## Electron affinity and band gap in films with (10-11) faces

This table covers 11 films with (10-11) faces. Its columns give the electron affinity and band gap. The numbers come from PBEsol calculations run in Quantum ESPRESSO.

| crystal | crystal structure | film | electron affinity (eV) | band gap (eV) |
|---|---|---|---|---|
| B6As(10-11) | R-3m | 9.7 Å | 5.29 | 0.168 |
| TeSe2(10-11) | – | 10 Å, Se at the surface | 4.79 | 0.212 |
| SrCd2Sb2(10-11) | – | 7 Å, Sr at the surface | 3.53 | 0.652 |
| Si(10-11) | R-3 | 5.8 Å, H-capped | 3.57 | 1.124 |
| SiGe3(10-11) | R-3m | 6.8 Å, H-capped | 3.53 | 1.198 |
| GaInO3(10-11) | R-3 | 8.6 Å | 5.22 | 1.262 |
| CdTiO3(10-11) | R-3 | 4.3 Å | 3.58 | 2.349 |
| AlGaO3(10-11) | R-3 | 4.0 Å | 3.57 | 2.655 |
| Y2TeO6(10-11) | R-3 | 4.9 Å | 2.95 | 2.860 |
| C(10-11) | R-3 | 3.9 Å, H-capped | 1.12 | 3.504 |
| NaNbO3(10-11) | R-3 | 4.4 Å | 2.63 | 3.893 |

A pattern appears when we sort by electron affinity. As the electron affinity becomes larger, the band gap mostly becomes smaller. Some crystals may break the pattern. Be careful with this trend. For CdTiO3(10-11), the electron affinity is 3.58 eV and the band gap is 2.349 eV. For SrCd2Sb2(10-11), the electron affinity is 3.53 eV and the band gap is 0.652 eV. Here the larger electron affinity comes with a band gap that is larger. Here is one more case that does not follow the tendency. It concerns GaInO3(10-11) and Si(10-11). GaInO3(10-11) has a larger electron affinity than Si(10-11) (5.22 eV and 3.57 eV). But GaInO3(10-11) has a larger band gap (1.262 eV and 1.124 eV). SrCd2Sb2(10-11) and CdTiO3(10-11) make an instructive pair. The electron affinity is 3.53 eV for SrCd2Sb2(10-11) and 3.58 eV for CdTiO3(10-11). The band gap, however, is 0.652 eV for SrCd2Sb2(10-11) and 2.349 eV for CdTiO3(10-11).